## Table of band gaps for crystals with the rock-salt structure

Band gaps of 8 crystals with the rock-salt structure, from LAK calculations in VASP. Structures were relaxed beforehand with PBEsol. Unlike the other columns, mean atomic mass follows directly from the formula.

```
crystal	mean atomic mass (u)	band gap (eV)
KF	29.0	6.7
KCl	37.3	5.8
AlN	20.5	5.7
KBr	59.5	5.1
BaO	76.7	2.4
YBi	148.9	0.0
GdN	85.6	0.0
YAs	81.9	0.0
```

KF 6.7 eV, KCl 5.8 eV, KBr 5.1 eV: only one element changes, down a group, and band gap decreases each time. Crystals with a higher mean atomic mass mostly have a smaller band gap. For KF the mean atomic mass is higher than for AlN (29.0 u, 20.5 u), but the band gap is larger (6.7 eV, 5.7 eV). Crystals that contain potassium (3 of them) average 5.9 eV in band gap, against 1.6 eV for the others.